Volume per atom and density of crystals that contain copper

This table contains 16 crystals that contain copper. Their volume per atom and density were not taken from experiment but calculated with PBEsol in VASP 6.6.1. No calculation is required for the mean atomic mass, which is fixed by the formula.

| crystal | structure | volume per atom (Å³) | density (g/cm³) | mean atomic mass (u) |
|---|---|---|---|---|
| MgCuO2 | P2_1/m | 9.892 | 5.0 | 29.96 |
| Cu3SbTe4 | Pmm2 | 27.290 | 6.3 | 102.85 |
| AlCu2Ag | P3m1 | 13.517 | 8.0 | 65.49 |
| Co4Cu3PtO8 | R-3m | 9.764 | 8.0 | 46.84 |
| CoNi3Cu8 | Pm-3m | 13.118 | 7.8 | 61.95 |
| Cu3Ag3SnP | Pmm2 | 15.207 | 9.1 | 82.99 |
| TlCuO | Cmcm | 17.897 | 8.8 | 94.64 |
| Mg2CdCu3As4 | P-42m | 19.876 | 5.4 | 65.13 |
| Ni2CuAg3Sn2 | Pm | 15.409 | 10.0 | 92.75 |
| ZnCdCu2Ag2 | Imm2 | 15.848 | 9.1 | 86.77 |
| LiCu3O2 | Pn-3m | 10.391 | 6.1 | 38.26 |
| ZnCu2SiSe4 | I-4 | 20.806 | 5.4 | 67.06 |
| Cu2SeO | P3m1 | 14.679 | 6.3 | 55.52 |
| AlNiCu3 | Cm | 11.834 | 7.8 | 55.26 |
| Cu3SbSe4 | Pmm2 | 22.327 | 5.8 | 78.54 |
| Co2Cu3 | Immm | 10.934 | 9.4 | 61.70 |

Of all entries, Cu3SbTe4 has the largest volume per atom, at 27.290 Å³, and Co4Cu3PtO8 the smallest, at 9.764 Å³. The volume per atom and the mean atomic mass largely increase together: the higher the mean atomic mass, the larger the volume per atom in most cases. One deviation is found for Cu3Ag3SnP and Mg2CdCu3As4. The mean atomic mass is 82.99 u for Cu3Ag3SnP and 65.13 u for Mg2CdCu3As4, while the volume per atom is 15.207 Å³ and 19.876 Å³, so the volume per atom of Cu3Ag3SnP is smaller despite its higher mean atomic mass. Likewise, a higher mean atomic mass is obtained for Ni2CuAg3Sn2 than for ZnCu2SiSe4 (92.75 u against 67.06 u), while the volume per atom of Ni2CuAg3Sn2, at 15.409 Å³, is smaller than the 20.806 Å³ computed for ZnCu2SiSe4. When the table is divided into the 3 crystals that contain cobalt and the rest, mean values of the volume per atom of 11.272 Å³ and 16.536 Å³ are found.